For this table I ran VASP with PBEsol on 10 point defects in crystals that contain magnesium and took their distance to the site's neighbours and density of states near the Fermi level from the output.

```json
[
  {"crystal": "Li11Mg", "crystal structure": "P-6m2", "defect": "Cd-doped, cell of 48 atoms", "mean distance to neighbours (Å)": 3.01, "DOS within 0.4 eV of the Fermi level (states/eV per atom)": 0.44},
  {"crystal": "MgCuAs", "crystal structure": "P4/nmm", "defect": "Te-doped, cell of 24 atoms", "mean distance to neighbours (Å)": 2.86, "DOS within 0.4 eV of the Fermi level (states/eV per atom)": 0.14},
  {"crystal": "CaMg2", "crystal structure": "P6_3/mmc", "defect": "La-doped, cell of 36 atoms", "mean distance to neighbours (Å)": 3.64, "DOS within 0.4 eV of the Fermi level (states/eV per atom)": 0.70},
  {"crystal": "SrCaMg4", "crystal structure": "P6_3mc", "defect": "12.5% Cd", "mean distance to neighbours (Å)": 3.05, "DOS within 0.4 eV of the Fermi level (states/eV per atom)": 0.71},
  {"crystal": "Mg2TaPt3", "crystal structure": "P4/mmm", "defect": "Zn-doped, cell of 24 atoms", "mean distance to neighbours (Å)": 2.77, "DOS within 0.4 eV of the Fermi level (states/eV per atom)": 0.42},
  {"crystal": "LiMgPdSn", "crystal structure": "F-43m", "defect": "25% In", "mean distance to neighbours (Å)": 2.82, "DOS within 0.4 eV of the Fermi level (states/eV per atom)": 0.24},
  {"crystal": "MgCuBi", "crystal structure": "half-Heusler", "defect": "Sn-doped, cell of 24 atoms", "mean distance to neighbours (Å)": 2.67, "DOS within 0.4 eV of the Fermi level (states/eV per atom)": 0.18},
  {"crystal": "CaMgNi4", "crystal structure": "F-43m", "defect": "Ag-doped, cell of 24 atoms", "mean distance to neighbours (Å)": 2.89, "DOS within 0.4 eV of the Fermi level (states/eV per atom)": 0.94},
  {"crystal": "Mg", "crystal structure": "fcc", "defect": "Au-doped, cell of 27 atoms", "mean distance to neighbours (Å)": 3.07, "DOS within 0.4 eV of the Fermi level (states/eV per atom)": 0.47},
  {"crystal": "MgAuSb", "crystal structure": "I-4m2", "defect": "25% Sn, −2% biaxial strain in the (001) plane", "mean distance to neighbours (Å)": 2.76, "DOS within 0.4 eV of the Fermi level (states/eV per atom)": 0.19}
]
```

The spread in distance to the site's neighbours is set by La-doped CaMg2, at 3.64 Å, and Sn-doped MgCuBi, at 2.67 Å. As far as I can see, distance to the site's neighbours and density of states near the Fermi level tend to rise together here. Compare Au-doped Mg with Ag-doped CaMgNi4. The distance to the site's neighbours of Au-doped Mg is 3.07 Å, that of Ag-doped CaMgNi4 2.89 Å, but the density of states near the Fermi level of Au-doped Mg, 0.47 states/eV per atom, is lower than that of Ag-doped CaMgNi4, 0.94 states/eV per atom. The same happens with Te-doped MgCuAs and Zn-doped Mg2TaPt3. The distance to the site's neighbours is 2.86 Å for Te-doped MgCuAs and 2.77 Å for Zn-doped Mg2TaPt3, so the distance to the site's neighbours of Te-doped MgCuAs is larger, and still the density of states near the Fermi level of Te-doped MgCuAs (0.14 states/eV per atom) is lower than that of Zn-doped Mg2TaPt3 (0.42 states/eV per atom).